A table of mean nearest-neighbour distances for crystals with the zinc-blende structure that contain selenium

Calculations with HSE06 in VASP 6.6.1 supply the mean nearest-neighbour distances of 7 crystals with the zinc-blende structure that contain selenium, which the following table sets side by side. The mean atomic mass is simple arithmetic on the formula, not an output of the calculations.

```
crystal  mean atomic mass (u)  mean nearest-neighbour distance (Å)
PbSe                   143.09                                 2.97
HgSe                   139.78                                 2.68
CdSe                    95.69                                 2.66
MnSe                    66.95                                 2.58
MgSe                    51.64                                 2.57
ZnSe                    72.18                                 2.47
BeSe                    43.99                                 2.23
```

The mean nearest-neighbour distance ranges from 2.23 Å for BeSe up to 2.97 Å for PbSe. Crystals with a higher mean atomic mass mostly have a larger mean nearest-neighbour distance as well. The trend does not hold for ZnSe and MnSe. The mean atomic mass of ZnSe (72.18 u) exceeds that of MnSe (66.95 u), while the mean nearest-neighbour distance of ZnSe (2.47 Å) is smaller than the 2.58 Å of MnSe.